**Values of maximum gap near the Fermi level and maximum atomic spin moment for point defects in crystals that contain niobium**

Each row of the table is one of 8 point defects in crystals that contain niobium. The columns hold maximum gap near the Fermi level and maximum atomic spin moment, and these were computed in the unnamed code with PBEsol.

```
crystal,crystal structure,defect,max. gap near the Fermi level (eV),max. spin moment of an atom (μB)
ScNbO4,P2/c,"Ge-doped, cell of 48 atoms",3.370,0.224
NbGa2SbO8,Cm,"Ga vacancy (site 2 of 2), cell of 35 atoms",2.255,0.821
YNbO4,P2/c,"Cu interstitial, cell of 25 atoms",1.875,0.235
Cs2NbCuSe4,Fddd,16.7% Zn,1.447,0.272
Ta3NbN4O4,Cm,8.33% C,1.341,0.298
K3Ta2NbO9,P4/mmm,"F interstitial, cell of 31 atoms",1.073,0.477
LiNbO3,R-3,"Ni-doped, cell of 40 atoms",0.843,1.061
Nb2Ag2N3F3,C2,25% Co,0.325,1.700
```

Of all the crystals here, Ge-doped ScNbO4 has the largest maximum gap near the Fermi level, with 3.370 eV. The smallest maximum gap near the Fermi level is found for Nb2Ag2N3F3 with 25% Co, with 0.325 eV. Most crystals with a larger maximum atomic spin moment have a smaller maximum gap near the Fermi level. This is a tendency, not a strict rule. The tendency does not hold everywhere. Take the Ga vacancy in NbGa2SbO8 and Cs2NbCuSe4 with 16.7% Zn. The maximum atomic spin moment of the Ga vacancy in NbGa2SbO8 is 0.821 μB and that of Cs2NbCuSe4 with 16.7% Zn is 0.272 μB, so the Ga vacancy in NbGa2SbO8 has the larger maximum atomic spin moment. Even so, the maximum gap near the Fermi level of the Ga vacancy in NbGa2SbO8 is larger than that of Cs2NbCuSe4 with 16.7% Zn, 2.255 eV compared with 1.447 eV.